We calculated the band gaps of 17 crystals of space group Cmc2_1 with HSE06 in VASP. The table collects the results. All crystal structures were relaxed beforehand with PBEsol. The column of mean atomic mass comes from the formula, not from the calculations.

```
crystal,band gap (eV),mean atomic mass (u)
Ag2GeS3,1.603,64
AlIn2N3,2.094,50
MgCd2Se2S,2.510,73
Cu2SiO3,2.963,34
MgZn2Se2S,3.211,58
Li2SnS3,3.327,38
YAl2N3,3.479,31
YGa2N3,3.685,45
Li2SnO3,3.738,30
Ga2O3,4.322,37
Ge2N2O,4.375,38
Mg3Ti2O7,4.455,23
Hf2N2O,4.520,80
NaSi2N3,5.736,20
Al2O3,5.995,20
LiSi2N3,6.543,18
Li2SiO3,7.091,15
```

In general, the band gap is smaller for crystals whose mean atomic mass is higher. One exception is Hf2N2O, whose mean atomic mass (80 u) is higher than that of Cu2SiO3 (34 u) while its band gap (4.520 eV) is larger than that of Cu2SiO3 (2.963 eV).